**Calculated values of density and volume per atom, crystals that contain yttrium**

Values of density and volume per atom were calculated for 8 crystals that contain yttrium using PET-OMat-S in UPET 0.3.1 and are tabulated here. The column for mean atomic mass is derived from the formula of each crystal and involves no calculation.

```
crystal            mean atomic mass (u)  density (g/cm³)  volume per atom (Å³)
YInSi2O7 (C2)                      33.8            4.373                 12.84
YSc2Ga3N6 (Cm)                     39.3            5.626                 11.61
LaYSc2O6 (P4/mmm)                  41.4            5.182                 13.26
Ba2YTaF12 (C222)                   48.3            4.993                 16.06
YNi5 (P6/mmm)                      63.7            7.850                 13.48
YNi3 (Cu3Au type)                  66.2            7.735                 14.22
Y2Zn4CoPb4 (Pmm2)                 120.6            8.955                 22.37
ErYInCd (F-43m)                   120.8            7.705                 26.04
```

At 26.04 Å³, the volume per atom of ErYInCd is the largest in the set. The volume per atom of YSc2Ga3N6, 11.61 Å³, is the smallest. Ranked by mean atomic mass, the crystals largely follow the same ranking in volume per atom, but the match is not exact. Compare YSc2Ga3N6 and YInSi2O7: the mean atomic mass is 39.3 u for YSc2Ga3N6 and 33.8 u for YInSi2O7, so YSc2Ga3N6 has the higher mean atomic mass. Its volume per atom is nevertheless smaller, at 11.61 Å³ against 12.84 Å³.